### Data: formation energy and lattice parameter a of crystals of space group P4/mbm that contain oxygen

Calculated formation energy and lattice parameter a of 11 crystals of space group P4/mbm that contain oxygen are given below. Method: MACE-MPA-0. Program: MACE. Mean atomic mass: from the formula, not from the calculations.

```
crystal    formation energy (eV/atom)  mean atomic mass (u)   a (Å)
SrRuO3                          −1.91                 47.34  5.5728
Sr2HfTiO6                       −3.42                 49.76  5.6740
Sr2ZrHfO6                       −3.47                 54.09  5.8121
ScAlO3                          −3.20                 23.99  5.1431
SrZrO3                          −3.39                 45.37  5.8414
Sr2TiRuO6                       −2.61                 42.02  5.5526
LiNbO3                          −2.53                 29.57  5.4538
SrHfO3                          −3.54                 62.82  5.7839
SrNbO3                          −2.92                 45.70  5.7305
SrTiO3                          −3.30                 36.70  5.5739
Sr2ZrSnO6                       −2.89                 48.12  5.8001
```

- Lattice parameter a ranges from 5.1431 Å for ScAlO3 to 5.8414 Å for SrZrO3.
- Crystals with a higher mean atomic mass mostly have a larger lattice parameter a as well.
- The tendency does not hold for Sr2HfTiO6 and SrZrO3. Although the mean atomic mass of Sr2HfTiO6 (49.76 u) is higher than that of SrZrO3 (45.37 u), its lattice parameter a (5.6740 Å) is smaller than that of SrZrO3 (5.8414 Å).
- The mean lattice parameter a is 5.8179 Å among the 3 crystals that contain zirconium and 5.5606 Å among the others.